**The elastic constant C13, minimum optical phonon frequency and longitudinal speed of sound of crystals of four elements**

Calculations with MACE-MPA-0, carried out in MACE, provide the elastic constant C13, minimum optical phonon frequency and longitudinal speed of sound of the 7 crystals of four elements listed in the table below.

| crystal | structure | C13 (GPa) | min. optical phonon at Γ (cm⁻¹) | longitudinal speed of sound (km/s) |
|---|---|---|---|---|
| BaZrAl2O6 | P4/mmm | 100.55 | −215.3 | 7.459 |
| HfTi2V2N5 | R3m | 182.03 | 87.3 | 7.210 |
| Mg2HfTiO6 | R3 | 75.38 | 159.9 | 6.820 |
| FeCo3Ni3Pd | P4mm | 151.76 | 124.4 | 5.827 |
| Mn2GaTlNi4 | R-3m | 87.64 | 83.5 | 4.318 |
| Th2AsIO2 | P4mm | 67.91 | 60.8 | 4.252 |
| BaIn2SbP | P6_3mc | 27.36 | 27.5 | 3.472 |

The highest elastic constant C13 in the table belongs to HfTi2V2N5, at 182.03 GPa, while the lowest is that of BaIn2SbP, at 27.36 GPa. In most cases, a higher longitudinal speed of sound is accompanied by a higher elastic constant C13. BaZrAl2O6 departs from this tendency: its longitudinal speed of sound is higher than that of HfTi2V2N5 (7.459 km/s against 7.210 km/s), yet its elastic constant C13 is lower (100.55 GPa against 182.03 GPa). By convention, imaginary phonon frequencies are reported in the table as negative numbers. Any such value signifies that the structure is unstable in this form. It should be borne in mind that these calculations cannot show whether every crystal considered here can be made. Some are known only as hypothetical structures.